Listed here are 10 crystals of three elements with their minimum direct gaps. These are calculated values, obtained with B3LYP in VASP, not measurements. Before these calculations, the structures had been relaxed with another method, r2SCAN. The mean atomic mass needs no calculation of this kind, since it is fixed by the formula of each crystal.

```
crystal	minimum direct gap (eV)	mean atomic mass (u)
NbFeSb (half-Heusler)	2.5	90.2
Ga2SbAs (P-4m2)	0.9	84.0
Ta2MoO8 (Cmm2)	3.1	53.3
KTcS4 (I4_1/a)	1.7	44.1
Nb2MoO8 (Cmm2)	3.2	37.3
SnSiO4 (P2_1)	5.2	35.1
KTcO4 (I4_1/a)	5.1	33.3
V2MoO8 (Cmm2)	2.8	29.6
Mg4CdO5 (I-4m2)	3.8	29.0
TiSiO4 (Cmc2_1)	6.0	23.3
```

Broadly, the minimum direct gap moves against the mean atomic mass: a higher mean atomic mass mostly goes with a smaller minimum direct gap. One exception is Nb2MoO8. Its mean atomic mass is higher than that of V2MoO8 (37.3 u against 29.6 u), yet its minimum direct gap is larger (3.2 eV against 2.8 eV).

Comparing SnSiO4 with Mg4CdO5 gives one more exception: SnSiO4 has a higher mean atomic mass, 35.1 u against 29.0 u, yet a larger minimum direct gap, 5.2 eV against 3.8 eV. The minimum direct gap ranges from 0.9 eV for Ga2SbAs to 6.0 eV for TiSiO4. Averaged over the 7 crystals that contain oxygen, the minimum direct gap is 4.2 eV, compared with 1.7 eV for the rest.